Minimum direct gaps of crystals that contain tin

The table gives calculated values of the minimum direct gaps for 9 crystals that contain tin. The calculations were done in Quantum ESPRESSO 7.5 with PW91. A separate method, PBE, was used to relax the crystal structures before these calculations were made. It should be said that the mean atomic mass is taken from the formula and not from the calculations.

```
crystal     structure  mean atomic mass (u)  minimum direct gap (eV)
SnO2           P6_222                    50                    1.845
TiSn3O8         I-42m                    44                    1.781
Sr2TiSnO6      P4/mmm                    44                    2.315
Si2Ge3SnN8         Pm                    36                    2.005
Si3Sn2C5         P3m1                    38                    1.958
Si4Ge5Sn           Cm                    59                    0.501
Sr2TiSnO6        I4/m                    44                    2.841
Si4SnC5           R3m                    29                    2.639
Zr3Sn3N8         R-3m                    53                    1.763
```

The minimum direct gap ranges from 0.501 eV for Si4Ge5Sn up to 2.841 eV for Sr2TiSnO6 (I4/m). When the crystals are compared, those with a larger minimum direct gap usually show a lower mean atomic mass, though there may be exceptions. Sr2TiSnO6 (I4/m) departs from this tendency: its minimum direct gap is larger than that of Si2Ge3SnN8 (2.841 eV against 2.005 eV), yet its mean atomic mass is higher (44 u against 36 u).